The table lists the birefringence and effective hole mass of 6 crystals of space group P-4m2, calculated with PBEsol in VASP.

| crystal | birefringence, extraordinary less ordinary index | hole mass (mₑ) |
|---|---|---|
| KMgScN2 | -0.42 | 1.63 |
| ZnBeS2 | 0.02 | 0.43 |
| ScGaN2 | 0.01 | 1.25 |
| ScNbO4 | -0.40 | 1.25 |
| HfSnO4 | -0.06 | 1.72 |
| ScAlGa2N4 | 0.01 | 0.90 |

No crystal in the table exceeds HfSnO4 in effective hole mass, at 1.72 mₑ, and none falls below ZnBeS2, at 0.43 mₑ. The effective hole mass broadly decreases as the birefringence increases across the table. The trend does not hold for HfSnO4 relative to KMgScN2. The birefringence is higher for HfSnO4 (-0.06) than for KMgScN2 (-0.42), while the effective hole mass is larger for HfSnO4 (1.72 mₑ) than for KMgScN2 (1.63 mₑ).